The table below lists the elastic constant C12, elastic constant C11 and elastic constant C13 of 6 elemental crystals, all of which were calculated with PBE+D3 in CP2K.

\begin{tabular}{lrrrr}
\hline
crystal & structure & C12 (GPa) & C11 (GPa) & C13 (GPa) \\
\hline
Se & P3\_121 & 6.27 & 23.79 & 17.4 \\
Te & P3\_121 & 11.34 & 47.24 & 26.2 \\
Te & P3\_221 & 11.65 & 52.23 & 27.6 \\
In & I4/mmm & 34.19 & 46.75 & 36.4 \\
Cd & R-3m & 36.52 & 65.77 & 27.1 \\
Sn & I4/mmm & 42.03 & 59.53 & 46.5 \\
\hline
\end{tabular}

The elastic constant C12 spans a range from 6.27 GPa for Se up to 42.03 GPa for Sn. A general tendency emerges from the data, in that a higher elastic constant C12 is usually found in crystals with a higher elastic constant C13. Not all crystals follow the trend, as Te (P3_221) and Cd show. The elastic constant C13 is higher for Te (P3_221) (27.6 GPa versus 27.1 GPa), but the elastic constant C12 of Te (P3_221), 11.65 GPa, is lower than that of Cd, 36.52 GPa.